This table collects 7 crystals that contain lanthanum. Their maximum zone-centre phonon frequency without LO shift, minimum optical phonon frequency and mean nearest-neighbour distance were calculated with SevenNet 0.13.0 at the SevenNet-0+D3(BJ) level. Keep in mind that the mean atomic mass comes from the chemical formula, not from the calculations.

```
crystal	max. phonon at Γ, no LO shift (cm⁻¹)	mean atomic mass (u)	min. optical phonon at Γ (cm⁻¹)	mean nearest-neighbour distance (Å)
KLaO2 (R-3m)	409.93	52.50	87.39	2.553
LiLa4GaO8 (C2/m)	639.66	54.31	29.81	2.132
La2ScTaO7 (Cmmm)	735.32	55.97	-225.72	2.139
LaNdO3 (P3m1)	427.15	66.23	95.21	2.403
LaLuO3 (R-3c)	650.31	72.38	-114.14	2.213
La2TaAlO7 (Cmmm)	750.93	54.34	-306.30	2.124
LaTaSi2O8 (I-4m2)	1034.02	42.00	89.81	1.746
```

As a rule of thumb for this set, the higher the maximum zone-centre phonon frequency without LO shift, the smaller the mean nearest-neighbour distance, with some exceptions. One exception is La2ScTaO7. Its maximum zone-centre phonon frequency without LO shift is higher than that of LiLa4GaO8 (735.32 cm⁻¹ against 639.66 cm⁻¹), yet its mean nearest-neighbour distance is larger (2.139 Å against 2.132 Å). The phonon frequencies are listed below. Any negative number here marks an imaginary frequency, which shows that the structure is unstable in this form.